For 8 crystals of space group P3m1, the density of states near the Fermi level and volume per atom were calculated with LDA. The calculations were performed with CP2K, and the results are collected in the table. Unlike the other columns, the mean atomic mass is not obtained from the calculations but from the formula of each crystal. Calculations with LDA typically give slightly too small volumes and, as a consequence, slightly too high densities. It should be kept in mind that these calculations give no indication of whether all of the crystals can be prepared. Some of them exist only on paper.

\begin{tabular}{lrrr}
\hline
crystal & DOS within 0.2 eV of the Fermi level (states/eV per atom) & mean atomic mass (u) & volume per atom (Å³) \\
\hline
SiGeC & 0.18 & 37.6 & 15.267 \\
Ga4SbAsN2 & 0.20 & 62.9 & 16.767 \\
Al2InSbP2 & 0.14 & 58.7 & 23.980 \\
InSn & 0.48 & 116.8 & 25.486 \\
Ga4Sb3As & 0.04 & 89.9 & 26.383 \\
Al2InBSb4 & 0.09 & 83.3 & 26.868 \\
CdSiSb2 & 0.44 & 96.0 & 29.657 \\
NaInI4 & 0.51 & 107.6 & 33.396 \\
\hline
\end{tabular}

The volume per atom is largest for NaInI4 (33.396 Å³) and smallest for SiGeC (15.267 Å³). The volumes per atom and mean atomic masses in the table are broadly correlated: crystals with a larger volume per atom mostly show a higher mean atomic mass.

One deviation from the trend is found when Al2InBSb4 is compared with InSn: with a larger volume per atom (26.868 Å³ against 25.486 Å³), Al2InBSb4 nevertheless has a mean atomic mass that is lower (83.3 u against 116.8 u). The mean volume per atom amounts to 27.433 Å³ for the 4 crystals that contain indium and to 22.018 Å³ for all other crystals in the table.